For 7 crystals of space group I-42m, the table gives the lattice parameter a and band gap as calculated with optB86b-vdW in VASP 6.6.1.

| crystal | a (Å) | band gap (eV) |
|---|---|---|
| AlGaIn2Sb4 | 6.37 | 0.0 |
| In3TlS4 | 7.73 | 0.0 |
| Zn2AlAgSe4 | 5.82 | 1.0 |
| ScZn2CuSe4 | 5.68 | 1.3 |
| HfSn3O8 | 5.06 | 1.7 |
| Zn2AlAgS4 | 5.54 | 1.8 |
| Hf3SnO8 | 5.07 | 3.6 |

The band gap and the lattice parameter a mostly move in opposite directions in this table. Compare Zn2AlAgS4 and HfSn3O8. The band gap of Zn2AlAgS4 is larger, 1.8 eV against 1.7 eV, but its lattice parameter a is larger: 5.54 Å against 5.06 Å.